Calculations with LDA in CP2K 2026.2 supplied the volume per atom, effective electron mass and band gap shown below for 17 crystals that contain nitrogen.

| crystal | structure | volume per atom (Å³) | electron mass (mₑ) | band gap (eV) |
|---|---|---|---|---|
| InB5P3N3 | Amm2 | 12.92 | 0.10 | 0.30 |
| AlGa3In2N6 | Cm | 12.31 | 0.15 | 1.20 |
| Sc2GaIn2N5 | Imm2 | 11.23 | 0.17 | 1.15 |
| ScIn3N4 | Pc | 14.89 | 0.17 | 0.94 |
| Mg2SiSnN4 | Ama2 | 11.98 | 0.23 | 1.07 |
| Al3InN4 | Cm | 11.37 | 0.26 | 2.44 |
| Sc4InN5 | Immm | 11.19 | 0.28 | 0.46 |
| SiGe5N8 | I-4 | 10.63 | 0.30 | 2.77 |
| Si2GeSn3N8 | Cm | 10.66 | 0.32 | 1.42 |
| Al5GaN6 | P3m1 | 10.33 | 0.33 | 3.68 |
| Sc4InN5 | R-3m | 11.19 | 0.35 | 0.33 |
| MgSiN2 | Pna2_1 | 10.48 | 0.38 | 4.21 |
| Sc2InN3 | Immm | 11.39 | 0.39 | 1.00 |
| AlBN2 | R3m | 7.95 | 0.41 | 3.12 |
| YScGa2N4 | R-3m | 10.80 | 0.43 | 1.25 |
| AlInB2N4 | P3m1 | 9.04 | 0.58 | 0.93 |
| AlBN2 | Pmc2_1 | 7.83 | 0.68 | 4.10 |

As a rule, though not without exceptions, the crystals whose effective electron mass is larger have the smaller volume per atom. Compared with SiGe5N8, Sc2InN3 has the larger effective electron mass (0.39 mₑ against 0.30 mₑ) and yet the larger volume per atom (11.39 Å³ against 10.63 Å³). A further exception is found in YScGa2N4 and Al5GaN6. Although the effective electron mass of YScGa2N4 is larger, at 0.43 mₑ compared with 0.33 mₑ, its volume per atom (10.80 Å³) is larger than that of Al5GaN6 (10.33 Å³).